## Films with (0001) faces and their work function and density of states near the Fermi level

For 7 films with (0001) faces, work function and density of states near the Fermi level were calculated with Quantum ESPRESSO at the PBE level, and the results are collected below.

```json
[
  {"crystal": "Ti(0001)", "crystal structure": "–", "film": "9 Å, Ti at the surface", "work function (eV)": 4.4, "DOS within 0.2 eV of the Fermi level (states/eV per atom)": 1.7},
  {"crystal": "Ru(0001)", "crystal structure": "hcp", "film": "6.4 Å", "work function (eV)": 5.0, "DOS within 0.2 eV of the Fermi level (states/eV per atom)": 1.0},
  {"crystal": "HfSn2(0001)", "crystal structure": "P6_222", "film": "7.7 Å", "work function (eV)": 4.0, "DOS within 0.2 eV of the Fermi level (states/eV per atom)": 0.9},
  {"crystal": "NbMo2(0001)", "crystal structure": "CdI2 type", "film": "14.0 Å", "work function (eV)": 3.9, "DOS within 0.2 eV of the Fermi level (states/eV per atom)": 0.8},
  {"crystal": "Ga2InAu2(0001)", "crystal structure": "P6_3/mmc", "film": "6.6 Å", "work function (eV)": 4.1, "DOS within 0.2 eV of the Fermi level (states/eV per atom)": 0.4},
  {"crystal": "Cu3Sn(0001)", "crystal structure": "P6_3/mmc", "film": "10.8 Å", "work function (eV)": 4.5, "DOS within 0.2 eV of the Fermi level (states/eV per atom)": 0.4},
  {"crystal": "Pt2Si3(0001)", "crystal structure": "P6_3/mmc", "film": "18.2 Å", "work function (eV)": 4.3, "DOS within 0.2 eV of the Fermi level (states/eV per atom)": 0.3}
]
```

Here, density of states near the Fermi level seems unrelated to work function. At 1.7 states/eV per atom, the density of states near the Fermi level of Ti(0001) is the highest in the set, while Pt2Si3(0001) comes lowest with 0.3 states/eV per atom.